**Crystals that contain scandium, with calculated volume per atom and density**

For 10 crystals that contain scandium, the volume per atom and density given here were computed at the CHGNet 0.3.0 level using the chgnet package. Of the quantities listed, the mean atomic mass is the one determined by the formula and not by the calculations.

| crystal | structure | mean atomic mass (u) | volume per atom (Å³) | density (g/cm³) |
|---|---|---|---|---|
| Cs2KScI6 | Fm-3m | 111.1 | 49.8 | 3.7 |
| Y2Sc2Si3 | P-6m2 | 50.3 | 25.0 | 3.3 |
| ScPb2BiO6 | P4/mmm | 76.4 | 14.9 | 8.5 |
| ScInO3 | P6_3/mmc | 41.6 | 13.2 | 5.2 |
| Sc2AlGaN4 | P3m1 | 30.3 | 12.8 | 3.9 |
| Sc2O3 | R-3 | 27.6 | 12.6 | 3.6 |
| ScInO3 | R3c | 41.6 | 12.6 | 5.5 |
| Sc2O3 | P-3m1 | 27.6 | 11.3 | 4.1 |
| ScAlN2 | P4/mmm | 25.0 | 10.2 | 4.1 |
| ScAlN2 | P4/nmm | 25.0 | 10.2 | 4.1 |

A higher mean atomic mass usually goes with a larger volume per atom in this table. The trend does not hold for ScInO3 (R3c) and Sc2AlGaN4. Although the mean atomic mass of ScInO3 (R3c) is higher (41.6 u compared with 30.3 u), its volume per atom of 12.6 Å³ is smaller than the 12.8 Å³ of Sc2AlGaN4.